Computed mean nearest-neighbour distance and formation energy of crystals of space group I4/mmm

For 14 crystals of space group I4/mmm we calculated the mean nearest-neighbour distance and formation energy with PBE in VASP, and the table collects the results.

| crystal | mean nearest-neighbour distance (Å) | formation energy (eV/atom) |
|---|---|---|
| SnPb4Se5 | 3.0707 | -0.541 |
| Ag2Hg | 2.9481 | 0.052 |
| Ge3SeS2 | 2.6931 | -0.195 |
| NiCu2Ag | 2.6289 | 0.122 |
| Al2Pd3 | 2.5801 | -0.828 |
| Al3Os2 | 2.5798 | -0.490 |
| AlNi2Se2 | 2.5331 | -0.064 |
| Ni3Pt2 | 2.5320 | -0.014 |
| Ni2Mo | 2.5257 | -0.009 |
| HfMo2Si2 | 2.5078 | -0.302 |
| LuNi2Ge2 | 2.4985 | -0.641 |
| K3ScCl4F2 | 2.4694 | -2.389 |
| Hf4Co4Si7 | 2.4693 | -0.790 |
| Fe4Co | 2.4499 | 0.096 |

Knowing the mean nearest-neighbour distance of a crystal here doesn't let you guess its formation energy. There is no clear pattern between them.